## Table of crystals that contain indium with density of states near the Fermi level, maximum zone-centre phonon frequency without LO shift and minimum optical phonon frequency

Here we collect density of states near the Fermi level, maximum zone-centre phonon frequency without LO shift and minimum optical phonon frequency of 17 crystals that contain indium, each value calculated with vdW-DF-cx using SIESTA 5.4.2.

\begin{tabular}{lrrr}
\hline
crystal & DOS within 0.2 eV of the Fermi level (states/eV per atom) & max. phonon at Γ, no LO shift (cm⁻¹) & min. optical phonon at Γ (cm⁻¹) \\
\hline
InSnTe2 (P4/mmm) & 0.42 & 108 & 37.35 \\
GaInBi2 (R-3m) & 0.61 & 115 & 48.81 \\
LaIn3 (Cu3Au type) & 0.53 & 138 & 67.90 \\
LuIn3 (Cu3Au type) & 0.42 & 143 & 88.11 \\
InAuSe2 (R3m) & 0.26 & 162 & 37.07 \\
MgIn3 (Cu3Au type) & 0.39 & 163 & 59.25 \\
LuInCu2 (Heusler) & 0.33 & 178 & 123.00 \\
AlIn2As3 (P-3m1) & 0.54 & 214 & 53.32 \\
InCuAgIr (Pmmm) & 0.27 & 215 & 107.84 \\
InCuAgRh (Pmmm) & 0.23 & 225 & 112.45 \\
InNiCuAg (Pmmm) & 0.41 & 228 & 85.68 \\
InCuAgRu (Pmmm) & 0.77 & 234 & 115.09 \\
AlIn2P3 (P-3m1) & 0.50 & 260 & 84.82 \\
ScInGeS (P3m1) & 0.23 & 277 & 80.00 \\
In2O (Pn-3m) & 0.56 & 296 & -87.81 \\
Li2InNi (F-43m) & 0.48 & 435 & 155.26 \\
InWO4 (Cmmm) & 0.21 & 782 & 71.39 \\
\hline
\end{tabular}

The density of states near the Fermi level is highest for InCuAgRu (0.77 states/eV per atom) and lowest for InWO4 (0.21 states/eV per atom). The density of states near the Fermi level and the maximum zone-centre phonon frequency without LO shift vary here without any clear connection. The table lists imaginary frequencies as negative numbers. Where one appears, the structure is not stable in this form.